## Antimony-doped crystals that contain sulfur: change in volume per atom and distance to the site's neighbours

Calculated change in volume per atom and distance to the site's neighbours are given for 19 antimony-doped crystals that contain sulfur, using PBE as implemented in VASP.

```
crystal     crystal structure                                                               defect  change in volume (%)  mean distance to neighbours (Å)
SnPbSeS                  Pmm2                                           Sb-doped, cell of 32 atoms                  1.18                           3.1006
Cd5Te4S                   R3m                                           Sb-doped, cell of 30 atoms                  1.69                           3.0431
Mg2Cd2SeS3               Cmmm    Sb-doped, −1% biaxial strain in the (010) plane, cell of 32 atoms                  0.86                           2.8496
MgGeSeS                  Pmm2                                           Sb-doped, cell of 32 atoms                  1.16                           2.8129
Cd5HgTe5S                P3m1                                           Sb-doped, cell of 36 atoms                 −0.24                           2.7955
Cd4Te2SeS                 R3m                                           Sb-doped, cell of 32 atoms                 −0.33                           2.7806
Cd2SeS                    R3m                                           Sb-doped, cell of 28 atoms                  1.43                           2.7730
Na2LiSc3S6               P2/m                                           Sb-doped, cell of 24 atoms                  2.59                           2.7649
Mg2ZnCdS4               I-42m  Sb-doped, +1.2% biaxial strain in the (001) plane, cell of 32 atoms                  3.08                           2.7325
Sn2SeS3                  Ima2                                           Sb-doped, cell of 24 atoms                  0.23                           2.6874
Zn5HgSe3S3               P3m1                                           Sb-doped, cell of 36 atoms                  1.79                           2.6748
MgZn2HgS4                P3m1                                           Sb-doped, cell of 32 atoms                  1.88                           2.6729
Sn4SeS7                   R3m                                           Sb-doped, cell of 24 atoms                  0.37                           2.6641
Ge2TeS                     Pm  Sb-doped, +0.8% biaxial strain in the (001) plane, cell of 32 atoms                  0.11                           2.6466
HfSn3S8                  R-3m                                           Sb-doped, cell of 24 atoms                  0.50                           2.6437
Zn2SeS                  P-4m2                                           Sb-doped, cell of 32 atoms                  2.45                           2.5991
FeCu2SnS4                Fmm2                                           Sb-doped, cell of 32 atoms                  0.69                           2.5943
Zn6SeS5                  P3m1                                           Sb-doped, cell of 48 atoms                  1.89                           2.5706
KFeS2                    C2/c                                           Sb-doped, cell of 32 atoms                  1.31                           2.5213
```

In this set, distance to the site's neighbours and change in volume per atom appear unrelated. With a distance to the site's neighbours of 2.5991 Å, Sb-doped Zn2SeS is close to Sb-doped FeCu2SnS4 (2.5943 Å). Their changes in volume per atom, however, are 2.45 % and 0.69 %.